Below you'll find the net spin moment per atom and Fermi velocity of 6 crystals of space group P-6m2. Everything was calculated in FLEUR at the PBE level.

\begin{tabular}{lrr}
\hline
crystal & net moment per atom (μB) & mean Fermi velocity (×10⁵ m/s) \\
\hline
AlCo3 & 1.022 & 2.96 \\
CoBC & 0.552 & 1.92 \\
AlCo2Ag & 0.522 & 2.15 \\
AlCo2Ni & 0.837 & 1.95 \\
TaVC2 & 0.169 & 4.44 \\
MnCo3 & 0.933 & 2.66 \\
\hline
\end{tabular}

As far as this table goes, net spin moment per atom and Fermi velocity look unrelated. AlCo3 has the largest net spin moment per atom here, 1.022 μB. At the other end is TaVC2, with 0.169 μB.